## Point defects in crystals that contain oxygen: maximum shift of a host atom and outward shift of the neighbours

The table lists the maximum shift of a host atom and outward shift of the neighbours of 9 point defects in crystals that contain oxygen, calculated with MACE-MPA-0+D3(BJ) in MACE 0.3.16.

```
crystal   crystal structure                                      defect  max. shift of a host atom (Å)  mean outward shift of neighbours (Å)
RbKSn2O3               R-3m                 K vacancy, cell of 27 atoms                          0.155                                  0.15
MgZn3O4                P3m1  Zn vacancy (site 1 of 3), cell of 31 atoms                          0.326                                  0.13
MgNiO3                  R-3         Mg-on-Ni antisite, cell of 40 atoms                          0.179                                  0.13
BAsO4                   I-4                As vacancy, cell of 29 atoms                          0.898                                 -0.45
BaTiO3     cubic perovskite                 O vacancy, cell of 39 atoms                          0.140                                  0.14
SrTiO3     cubic perovskite                 O vacancy, cell of 34 atoms                          0.204                                  0.12
MgZn4O5                R-3m   O vacancy (site 1 of 3), cell of 39 atoms                          0.126                                 -0.04
Mg2V2O7                C2/m   O vacancy (2-fold site), cell of 32 atoms                          0.405                                  0.29
Zn3CdO4                P3m1  Zn vacancy (site 1 of 3), cell of 31 atoms                          0.281                                  0.16
```

The As vacancy in BAsO4 shows the smallest outward shift of the neighbours, -0.45 Å, and the O vacancy in Mg2V2O7 the largest, 0.29 Å. Sorting by the maximum shift of a host atom leaves the outward shift of the neighbours without any clear pattern.